**Point defects in crystals that contain sulfur compared by substitution energy and maximum gap near the Fermi level**

Calculations with r2SCAN in VASP gave the substitution energy and maximum gap near the Fermi level of the 8 point defects in crystals that contain sulfur in this table.

| crystal | crystal structure | defect | substitution energy (eV) | max. gap near the Fermi level (eV) |
|---|---|---|---|---|
| In5AgSe4S4 | P-42m | P-doped, cell of 28 atoms | 1.73 | 0.297 |
| Mg2Zn4Te3S3 | Cm | In-doped, cell of 36 atoms | 1.72 | 1.239 |
| BiAs2S4 | P1 | Te-doped, cell of 28 atoms | 1.64 | 1.280 |
| InS | Pnnm | I-doped, cell of 32 atoms | 1.41 | 1.233 |
| ZnS | wurtzite | Cd-doped, cell of 36 atoms | 0.52 | 2.686 |
| Sc2S3 | Fddd | Br-doped, cell of 40 atoms | 0.40 | 1.451 |
| KPt2S3 | R-3m | Se-doped, cell of 24 atoms | 0.16 | 1.335 |
| Hg3S2Cl2 | I2_13 | Se-doped, cell of 28 atoms | -0.10 | 2.389 |

Crystals with a higher substitution energy mostly have a smaller maximum gap near the Fermi level. Cd-doped ZnS breaks this tendency: its substitution energy is higher than that of Se-doped KPt2S3 (0.52 eV against 0.16 eV), yet its maximum gap near the Fermi level is larger (2.686 eV against 1.335 eV). At 2.686 eV, the maximum gap near the Fermi level of Cd-doped ZnS is the largest. At 0.297 eV, that of P-doped In5AgSe4S4 is the smallest.